### Computed formation energy, density and mean nearest-neighbour distance, crystals of space group P-4m2

This table gives calculated formation energy, density and mean nearest-neighbour distance of 10 crystals of space group P-4m2. The calculations were done with PBE in GPAW. The mean atomic mass needs no calculation, since it follows from each formula. As PBE usually gives volumes a little above measured values, the densities are expected to be slightly too low.

| crystal | formation energy (eV/atom) | mean atomic mass (u) | density (g/cm³) | mean nearest-neighbour distance (Å) |
|---|---|---|---|---|
| Nb4Ni3P8 | −0.654 | 53 | 6.244 | 2.3991 |
| Nb4Pt3P8 | −0.480 | 80 | 8.540 | 2.5308 |
| ScNbO4 | −2.950 | 34 | 5.182 | 2.0091 |
| MnFeNi4Pt2 | −0.196 | 92 | 12.067 | 2.5978 |
| Li2FeCoP2 | −0.695 | 32 | 3.982 | 2.3473 |
| Cu2NCl | 0.335 | 44 | 4.855 | 2.0700 |
| KCrCuN2 | 0.020 | 37 | 3.905 | 2.1577 |
| Nb4Pd3P8 | −0.531 | 63 | 6.734 | 2.5161 |
| Hf2TiGeO8 | −2.684 | 50 | 7.734 | 1.9785 |
| LiAgPbN2 | 0.653 | 70 | 7.445 | 2.2813 |

The highest density belongs to MnFeNi4Pt2 with 12.067 g/cm³, the lowest density to KCrCuN2 with 3.905 g/cm³. In general, the density increases with the mean atomic mass, though not in every case. Compare Nb4Pd3P8 and Hf2TiGeO8. With 63 u, the mean atomic mass of Nb4Pd3P8 is higher than the 50 u of Hf2TiGeO8, yet its density, 6.734 g/cm³, is lower than 7.734 g/cm³. Volume per atom explains why Nb4Pd3P8 is less dense than Hf2TiGeO8 despite its heavier atoms: 15.431 Å³ for Nb4Pd3P8 against 10.833 Å³ for Hf2TiGeO8. Density equals mean atomic mass over volume per atom, so the volume difference decides the comparison. In Nb4Ni3P8 6.244 g/cm³, Nb4Pd3P8 6.734 g/cm³, Nb4Pt3P8 8.540 g/cm³, each step down the group raises the density.